Calculated c-axis lattice thermal conductivity at 300 K, lattice parameter c and volume per atom of crystals with the wurtzite structure

For 7 crystals with the wurtzite structure, I ran PET-MAD-S 1.6 calculations in UPET and collected the c-axis lattice thermal conductivity at 300 K, lattice parameter c and volume per atom in the table below.

```
crystal  c-axis lattice thermal conductivity at 300 K (W/(m K))   c (Å)  volume per atom (Å³)
BeO                                                      314.95  4.3717                  6.85
MgO                                                      114.53  5.0145                 11.79
SiC                                                      412.96  5.0530                 10.37
ZnS                                                       39.42  6.2431                 19.61
ZnSe                                                      19.52  6.5747                 22.78
MgSe                                                      25.93  6.8197                 26.39
ZnTe                                                      25.88  7.0946                 28.52
```

There is a tendency for the volume per atom to be smaller where the c-axis lattice thermal conductivity at 300 K is higher. An exception to this is SiC compared with BeO. Its c-axis lattice thermal conductivity at 300 K is higher (412.96 W/(m K) against 314.95 W/(m K)), and still its volume per atom (10.37 Å³) is larger than that of BeO (6.85 Å³). The c-axis lattice thermal conductivity at 300 K has no monotonic trend down the group in ZnS 39.42 W/(m K), ZnSe 19.52 W/(m K), ZnTe 25.88 W/(m K). The extremes of the c-axis lattice thermal conductivity at 300 K are SiC at 412.96 W/(m K) and ZnSe at 19.52 W/(m K). Averaged over the 3 entries that contain zinc, the c-axis lattice thermal conductivity at 300 K is 28.27 W/(m K). The remaining crystals average 217.09 W/(m K).